For this report, the formation energy, density of states near the Fermi level and volume per atom of 11 crystals of space group P4/mmm were calculated with PBEsol using VASP, and the results are collected in the following table.

| crystal | formation energy (eV/atom) | DOS within 0.2 eV of the Fermi level (states/eV per atom) | volume per atom (Å³) |
|---|---|---|---|
| Sr2VBiO6 | -2.2372 | 0.269 | 13.931 |
| K2TaBiO6 | -1.9458 | 0.257 | 13.639 |
| CuScO2 | -1.9248 | 0.284 | 10.274 |
| VCdSeO2 | -1.3588 | 0.368 | 14.620 |
| SrTi2PbS6 | -1.1987 | 0.288 | 20.869 |
| CoIrSi4 | -0.5639 | 0.337 | 13.803 |
| CdSnSe2 | -0.4513 | 0.193 | 24.205 |
| Mn2GaNiN | -0.3749 | 0.570 | 10.539 |
| RbCu4Te3 | -0.2291 | 0.307 | 22.998 |
| MnAl2 | -0.1821 | 0.548 | 15.587 |
| ScBN2 | -0.0761 | 0.156 | 9.117 |

The density of states near the Fermi level ranges from 0.156 states/eV per atom for ScBN2, which has the lowest density of states near the Fermi level, up to 0.570 states/eV per atom for Mn2GaNiN, which has the highest density of states near the Fermi level. In this table, the density of states near the Fermi level and the formation energy do not seem to be related in any clear way.